Volume per atom, density and formation energy of crystals that contain calcium

We run PBE calculations in CP2K 2026.2 on 15 crystals that contain calcium and collect their volume per atom, density and formation energy in the table below. One column is not a calculated result: the mean atomic mass, which we read off the formula.

```json
[
  {"crystal": "CaZrC4 (P-1)", "volume per atom (Å³)": 13.270, "density (g/cm³)": 3.7, "mean atomic mass (u)": 30, "formation energy (eV/atom)": -0.05},
  {"crystal": "Ca2AuN (Heusler)", "volume per atom (Å³)": 19.667, "density (g/cm³)": 6.1, "mean atomic mass (u)": 73, "formation energy (eV/atom)": -0.26},
  {"crystal": "CaAl2 (cubic Laves)", "volume per atom (Å³)": 21.437, "density (g/cm³)": 2.4, "mean atomic mass (u)": 31, "formation energy (eV/atom)": -0.32},
  {"crystal": "Ca2SnPb3Sb2 (P-4m2)", "volume per atom (Å³)": 29.492, "density (g/cm³)": 7.5, "mean atomic mass (u)": 133, "formation energy (eV/atom)": -0.37},
  {"crystal": "Ca2MgZnPd (Imm2)", "volume per atom (Å³)": 24.456, "density (g/cm³)": 3.8, "mean atomic mass (u)": 55, "formation energy (eV/atom)": -0.43},
  {"crystal": "BaCaZn2Ge2 (P-6m2)", "volume per atom (Å³)": 25.687, "density (g/cm³)": 4.9, "mean atomic mass (u)": 76, "formation energy (eV/atom)": -0.49},
  {"crystal": "CaCu2PbSe4 (P4/mmm)", "volume per atom (Å³)": 24.322, "density (g/cm³)": 5.9, "mean atomic mass (u)": 86, "formation energy (eV/atom)": -0.55},
  {"crystal": "CaSnSeO2 (Amm2)", "volume per atom (Å³)": 18.571, "density (g/cm³)": 4.8, "mean atomic mass (u)": 54, "formation energy (eV/atom)": -1.30},
  {"crystal": "CaTi4S8 (R-3m)", "volume per atom (Å³)": 21.442, "density (g/cm³)": 2.9, "mean atomic mass (u)": 38, "formation energy (eV/atom)": -1.54},
  {"crystal": "CaTiTeO2 (P3m1)", "volume per atom (Å³)": 16.890, "density (g/cm³)": 4.9, "mean atomic mass (u)": 50, "formation energy (eV/atom)": -2.28},
  {"crystal": "Ca2VInO6 (P2_1/c)", "volume per atom (Å³)": 12.470, "density (g/cm³)": 4.6, "mean atomic mass (u)": 34, "formation energy (eV/atom)": -2.33},
  {"crystal": "Ca2TiPbO6 (I4/m)", "volume per atom (Å³)": 13.098, "density (g/cm³)": 5.5, "mean atomic mass (u)": 43, "formation energy (eV/atom)": -2.34},
  {"crystal": "Ca2TiNbO6 (P4/mmm)", "volume per atom (Å³)": 12.516, "density (g/cm³)": 4.2, "mean atomic mass (u)": 32, "formation energy (eV/atom)": -2.93},
  {"crystal": "BaCaZr2O6 (Cmmm)", "volume per atom (Å³)": 14.624, "density (g/cm³)": 5.2, "mean atomic mass (u)": 46, "formation energy (eV/atom)": -3.23},
  {"crystal": "CaMgF4 (P4/mmm)", "volume per atom (Å³)": 12.455, "density (g/cm³)": 3.1, "mean atomic mass (u)": 23, "formation energy (eV/atom)": -3.59}
]
```

If we scan the volume per atom column, Ca2SnPb3Sb2 comes out on top and CaMgF4 ends up at the bottom. If we compare any two crystals, the one with the higher mean atomic mass most often has the larger volume per atom as well. Ca2TiPbO6 breaks this: its mean atomic mass is 43 u against 31 u for CaAl2, so it has the higher mean atomic mass, yet its volume per atom of 13.098 Å³ is smaller than the 21.437 Å³ of CaAl2. If we split the table, the 6 crystals that contain oxygen average 14.695 Å³ in volume per atom, while the rest average 21.359 Å³.